Table of maximum shift of a host atom, defect formation energy and outward shift of the neighbours for arsenic vacancies

The table lists the maximum shift of a host atom, defect formation energy and outward shift of the neighbours of 9 arsenic vacancies, calculated with PBEsol in VASP.

```
crystal	crystal structure	defect	max. shift of a host atom (Å)	defect formation energy (eV)	mean outward shift of neighbours (Å)
TaNb5As6	P-6m2	As vacancy (site 3 of 3), cell of 35 atoms	0.051	4.140	-0.04
NbSiAs	P4/nmm	As vacancy, cell of 23 atoms	0.054	2.910	-0.01
NiAs	NiAs type	As vacancy, cell of 31 atoms	0.132	1.018	0.13
AlIn4SbAs4	R3m	As vacancy (site 4 of 4), cell of 29 atoms	0.485	2.278	-0.34
In2AsN	P-4m2	As vacancy, cell of 31 atoms	0.492	0.003	-0.31
Al4In2As3P3	Cm	As vacancy (next to 3 Al and 1 In), cell of 35 atoms	0.642	3.501	-0.24
Ga2In3As4P	R3m	As vacancy (next to 3 Ga and 1 In), cell of 29 atoms	0.675	2.864	-0.18
In4Sb2AsP	R3m	As vacancy, cell of 31 atoms	1.180	1.902	-0.35
NaAs3H2O9	P-1	As vacancy (site 1 of 3), cell of 29 atoms	1.599	8.055	-0.43
```

The outward shift of the neighbours is largest for the As vacancy in NiAs (0.13 Å) and smallest for the As vacancy in NaAs3H2O9 (-0.43 Å). Across the table, the outward shift of the neighbours tends to be smaller in crystals whose maximum shift of a host atom is larger. The tendency does not hold for the As vacancy in Ga2In3As4P and the As vacancy in AlIn4SbAs4. Although the maximum shift of a host atom of the As vacancy in Ga2In3As4P, 0.675 Å, is larger than that of the As vacancy in AlIn4SbAs4, 0.485 Å, its outward shift of the neighbours of -0.18 Å is larger than the -0.34 Å of the As vacancy in AlIn4SbAs4. Splitting the table gives a mean outward shift of the neighbours of -0.28 Å for the 5 crystals that contain indium and -0.09 Å for all others. The energies listed are for neutral defects. The pure elements serve as the source and sink of exchanged atoms.